Using SIESTA, we computed the density of states near the Fermi level and maximum atomic spin moment of 15 crystals of two elements at the AM05 level. The results are listed in the table. The structures entering the calculations were taken from an earlier relaxation with PBEsol. The column for the mean atomic mass contains values derived from the chemical formulae, not from the calculations.

| crystal | structure | DOS within 0.2 eV of the Fermi level (states/eV per atom) | max. spin moment of an atom (μB) | mean atomic mass (u) |
|---|---|---|---|---|
| FePt | CsCl type | 1.493 | 3.0 | 125 |
| AgRu | WC type | 1.412 | 0.0 | 104 |
| CoAg | WC type | 1.262 | 1.7 | 83 |
| MnSe | NiAs type | 0.726 | 3.9 | 67 |
| Co5Pd | P4/mmm | 1.135 | 1.7 | 67 |
| CoGe | CsCl type | 0.867 | 0.6 | 66 |
| FeAs | NiAs type | 0.951 | 0.9 | 65 |
| FeAs | Pnma | 0.813 | 0.5 | 65 |
| CoCu | C2/m | 0.847 | 1.5 | 61 |
| Mn3Ge | Cu3Au type | 1.155 | 1.6 | 59 |
| Ni7Cu | Fm-3m | 1.439 | 0.6 | 59 |
| CoNi7 | Fm-3m | 1.563 | 1.6 | 59 |
| VS2 | Pnnm | 0.593 | 0.9 | 38 |
| MnN | rock salt | 0.604 | 2.5 | 34 |
| Fe2O3 | R-3c | 0.849 | 0.9 | 32 |

The maximum atomic spin moment ranges from 0.0 μB for AgRu to 3.9 μB for MnSe. The mean atomic mass and the maximum atomic spin moment vary largely independently of one another in the present data. Although the mean atomic mass is almost identical for MnSe (67 u) and CoGe (66 u), the maximum atomic spin moment differs markedly, at 3.9 μB and 0.6 μB, respectively. A mean maximum atomic spin moment of 2.7 μB is found for the 3 crystals that contain manganese, and one of 1.2 μB for all others.